Maximum instantaneous d-shell moment and quasiparticle mass enhancement of crystals that contain oxygen: calculated values

The table below gives the maximum instantaneous d-shell moment and quasiparticle mass enhancement of 8 crystals that contain oxygen, calculated with PBEsol+DMFT in w2dynamics 1.1.5 on the bands of Quantum ESPRESSO 7.5. All structures had first been relaxed with r2SCAN, and the calculations were made on those. DMFT describes the paramagnet at 600 K. The mean atomic mass is simply derived from the formula and is not a calculated result.

```
crystal            structure  mean atomic mass (u)  max. instantaneous moment of a d shell (μB)  mass enhancement
Zr3Hf4TiO4                Cm                 91.62                                        1.489              1.04
NaTi2O4                 Imm2                 26.10                                        1.278              1.29
LuCuO3      cubic perovskite                 57.30                                        0.953              1.30
KBaV2O6                Fm-3m                 37.43                                        1.513              1.33
Ba3TiTa2O9             P-3m1                 64.38                                        1.374              1.37
IrRu3O8                 Immm                 51.95                                        1.797              1.86
Sr2MoO4               I4/mmm                 47.88                                        1.854              2.05
VO2                 I4_1/amd                 27.65                                        1.581              2.41
```

At 1.854 μB, the maximum instantaneous d-shell moment of Sr2MoO4 is the largest in the table. That of LuCuO3, at 0.953 μB, is the smallest. Crystals with a larger quasiparticle mass enhancement tend, on the whole, to have a larger maximum instantaneous d-shell moment as well. This does not hold for LuCuO3 and Zr3Hf4TiO4. The quasiparticle mass enhancement of LuCuO3 is larger, at 1.30 against 1.04, but its maximum instantaneous d-shell moment is smaller, at 0.953 μB against 1.489 μB.